**Calculated density of states near the Fermi level and Fermi velocity of crystals of two elements**

With MS2 in GPAW, the density of states near the Fermi level and Fermi velocity were calculated for 15 crystals of two elements, and the table collects the results. Structural relaxation had been carried out separately, with r2SCAN. The mean atomic mass comes from the formula, not from the calculations.

| crystal | DOS within 0.2 eV of the Fermi level (states/eV per atom) | mean Fermi velocity (×10⁵ m/s) | mean atomic mass (u) |
|---|---|---|---|
| GaIr3 (Cu3Au type) | 1.12 | 3.0 | 161.60 |
| TiSn (NiAs type) | 0.53 | 3.3 | 83.29 |
| AlIr3 (Cu3Au type) | 1.02 | 3.4 | 150.91 |
| FeO (rock salt) | 0.60 | 3.4 | 35.92 |
| TiGe (NiAs type) | 0.40 | 3.9 | 60.25 |
| NbCd (Pmma) | 0.75 | 3.9 | 102.66 |
| HfW (P4/mmm) | 1.01 | 4.8 | 181.17 |
| NiB (Cmcm) | 0.27 | 4.8 | 34.75 |
| TiSi (NiAs type) | 0.55 | 5.2 | 37.98 |
| NbAl (Cmmm) | 0.43 | 5.6 | 59.94 |
| NbGe2 (I4/mmm) | 0.31 | 7.1 | 79.39 |
| InAs (NiAs type) | 0.37 | 7.5 | 94.87 |
| HfP2 (P6/mmm) | 0.59 | 7.5 | 80.15 |
| CdPd (P4/mmm) | 0.25 | 10.4 | 109.41 |
| SiGe (NiAs type) | 0.36 | 11.3 | 50.36 |

Crystals with a higher Fermi velocity tend to have a lower density of states near the Fermi level. A counterexample is HfW, whose Fermi velocity of 4.8 ×10⁵ m/s is higher than the 3.3 ×10⁵ m/s of TiSn, while its density of states near the Fermi level, 1.01 states/eV per atom, is higher than the 0.53 states/eV per atom found for TiSn. The Fermi velocity of SiGe, 11.3 ×10⁵ m/s, is the highest in the table, and that of GaIr3, 3.0 ×10⁵ m/s, is the lowest.